Computed ionisation energy, electron affinity and minimum direct gap for sheets that contain selenium

Here we have 6 sheets that contain selenium, and for each one the table lists the ionisation energy, electron affinity and minimum direct gap, all calculated with RPBE+D3 in GPAW 26.7.0. Before any of these calculations, the crystal structures had been relaxed with PBE+D3(BJ), which is another method.

<table>
<tr><th>crystal</th><th>form</th><th>ionisation energy (eV)</th><th>electron affinity (eV)</th><th>minimum direct gap (eV)</th></tr>
<tr><td>Al2SeS</td><td>2 layers</td><td>5.6</td><td>3.89</td><td>2.61</td></tr>
<tr><td>SnSeS</td><td>2 layers</td><td>6.1</td><td>5.18</td><td>1.29</td></tr>
<tr><td>BiSb3Te4Se2</td><td>single layer</td><td>4.7</td><td>3.90</td><td>1.08</td></tr>
<tr><td>GaInSe2</td><td>4 layers</td><td>5.0</td><td>4.05</td><td>0.98</td></tr>
<tr><td>SnSe2</td><td>4 layers</td><td>5.8</td><td>5.13</td><td>0.95</td></tr>
<tr><td>Sb2Se3</td><td>single layer</td><td>4.9</td><td>3.97</td><td>0.94</td></tr>
</table>

Of all the crystals here, SnSeS gives the largest electron affinity, 5.18 eV, and Al2SeS the smallest electron affinity, 3.89 eV. As a rough rule in this table, a higher ionisation energy goes along with a larger electron affinity, with some exceptions. Take Al2SeS and Sb2Se3, though. The ionisation energy of Al2SeS is higher, 5.6 eV to 4.9 eV, but its electron affinity, at 3.89 eV, is smaller than the 3.97 eV of Sb2Se3.